Density of states near the Fermi level and formation energy of crystals that contain strontium

We calculated the density of states near the Fermi level and formation energy of 10 crystals that contain strontium with PBE. The calculations used GPAW. The table gives the results. Unlike the other columns, the mean atomic mass needs no calculation. The formula gives it.

\begin{tabular}{lrrr}
\hline
crystal & DOS within 0.2 eV of the Fermi level (states/eV per atom) & formation energy (eV/atom) & mean atomic mass (u) \\
\hline
Sr2LuIn (Heusler) & 0.551 & 0.00 & 116 \\
Sr2AlIn2Pb (P3m1) & 0.544 & -0.35 & 107 \\
SrHfAs6 (Cm) & 0.392 & -0.36 & 89 \\
SrZnPdSn2 (I-4m2) & 0.367 & -0.51 & 99 \\
SrHfNi2Sb2 (R3m) & 0.255 & -0.64 & 105 \\
SrPd2AsP (P4mm) & 0.348 & -0.77 & 81 \\
Sr2OsS2O2 (Imm2) & 0.371 & -1.49 & 66 \\
SrNbAl2O6 (P4/mmm) & 0.215 & -2.48 & 33 \\
SrHfTi2O6 (P4/mmm) & 0.479 & -2.67 & 46 \\
Sr2HfNbO6 (P4/mmm) & 0.245 & -3.04 & 54 \\
\hline
\end{tabular}

Crystals with a higher mean atomic mass tend to have a higher formation energy. An exception is SrHfNi2Sb2. Its mean atomic mass of 105 u is higher than the 89 u of SrHfAs6. Its formation energy of -0.64 eV/atom is lower than the -0.36 eV/atom of SrHfAs6. Likewise, Sr2HfNbO6 has a higher mean atomic mass than SrNbAl2O6 (54 u vs. 33 u) but a lower formation energy (-3.04 eV/atom vs. -2.48 eV/atom). The mean formation energy is -2.42 eV/atom among the 4 crystals that contain oxygen and -0.44 eV/atom among the remaining ones.